### Effective electron mass and volume per atom computed for crystals that contain aluminium

Below are calculated values of the effective electron mass and volume per atom for 9 crystals that contain aluminium, obtained with r2SCAN in VASP.

| crystal | structure | electron mass (mₑ) | volume per atom (Å³) |
|---|---|---|---|
| Al2GaIn2Sb5 | Cm | 0.05 | 31.5 |
| Al2CO | I-42d | 0.38 | 11.1 |
| AlB2N3 | Cmc2_1 | 0.84 | 7.2 |
| AlIn3O6 | R3 | 0.24 | 11.6 |
| AlGaIn6N8 | Cm | 0.08 | 14.3 |
| Al2GaInSe6 | Cm | 0.28 | 28.3 |
| Al5BN6 | P3m1 | 0.36 | 9.7 |
| Al3GaSb3As | R3m | 0.14 | 27.7 |
| AlB5O | C2/m | 0.36 | 8.6 |

Al2GaIn2Sb5 stands out with the largest volume per atom, 31.5 Å³, whereas the smallest value, 7.2 Å³, is found for AlB2N3. The volume per atom tends to run against the effective electron mass, being smaller for most crystals whose effective electron mass is larger. Al2GaInSe6 and AlGaIn6N8 run against this tendency. Although the effective electron mass of Al2GaInSe6 is larger, 0.28 mₑ as against 0.08 mₑ, its volume per atom (28.3 Å³) is larger than that of AlGaIn6N8 (14.3 Å³). The 4 crystals that contain gallium have a mean volume per atom of 25.4 Å³, compared with 9.6 Å³ for the others.